We consider 13 crystals that contain germanium. Their density, minimum direct gap and mean nearest-neighbour distance were calculated with SIESTA 5.4.2 at the optB88-vdW level and are listed below. Of the quantities listed, only the mean atomic mass is obtained from the formula rather than from the calculations.

| crystal | density (g/cm³) | minimum direct gap (eV) | mean nearest-neighbour distance (Å) | mean atomic mass (u) |
|---|---|---|---|---|
| Si3Ge3N8 (Pm) | 4.2 | 3.0 | 1.79 | 29.59 |
| GeSiC2 (R3m) | 4.5 | 2.9 | 1.93 | 31.18 |
| Hf3Ge3N8 (Pm) | 6.9 | 1.4 | 1.93 | 61.82 |
| Hf2GeN4 (Pm) | 7.4 | 1.2 | 1.97 | 69.38 |
| Hf3Ge3N8 (Imm2) | 8.3 | 0.7 | 2.01 | 61.82 |
| SiGe (Imm2) | 3.7 | 0.6 | 2.43 | 50.36 |
| Si5Ge7 (C2) | 3.9 | 0.7 | 2.43 | 54.07 |
| Sc2Ge2S5 (P-3m1) | 3.4 | 1.2 | 2.63 | 43.94 |
| GeBiSbS4 (Cm) | 5.1 | 0.3 | 2.69 | 75.94 |
| CsGeI2F (Pm) | 4.5 | 1.2 | 2.71 | 95.67 |
| Ge7SnTe8 (Cm) | 5.6 | 0.6 | 2.89 | 102.99 |
| GeBiSbTe4 (Cm) | 6.6 | 0.3 | 3.02 | 130.54 |
| Ge3SnI8 (P3m1) | 4.9 | 1.8 | 3.11 | 112.65 |

A tendency can be seen in the table: a larger mean nearest-neighbour distance mostly comes with a higher mean atomic mass. Sc2Ge2S5 and Hf2GeN4 form an exception: with mean nearest-neighbour distance values of 2.63 Å and 1.97 Å, the mean atomic mass of Sc2Ge2S5 (43.94 u) is lower than that of Hf2GeN4 (69.38 u).